Below are static permittivity, electronic permittivity and minimum direct gap for 6 crystals that contain tin, as obtained from calculations with PBEsol in VASP.

| crystal | structure | static relative permittivity | electronic relative permittivity | minimum direct gap (eV) |
|---|---|---|---|---|
| Si5SnN8 | I-4 | 11 | 5.1 | 3.42 |
| SiGeSn2O8 | C2 | 6 | 3.1 | 2.63 |
| Si2SnC3 | P3m1 | 11 | 7.9 | 2.39 |
| Mg2SnO4 | I-42d | 12 | 3.5 | 2.05 |
| GeSnO4 | I-4m2 | 14 | 4.2 | 1.84 |
| Si2SnC3 | I-4m2 | 12 | 8.0 | 1.63 |

Si5SnN8 has the largest minimum direct gap, at 3.42 eV. Si2SnC3 (I-4m2) has the smallest, at 1.63 eV. The data show a tendency for minimum direct gap to decrease as static permittivity increases: entries with a higher static permittivity mostly have a smaller minimum direct gap. The tendency does not hold for Si5SnN8 compared with SiGeSn2O8. With static permittivity values of 11 and 6, their minimum direct gaps are 3.42 eV and 2.63 eV, so the minimum direct gap of Si5SnN8 is larger.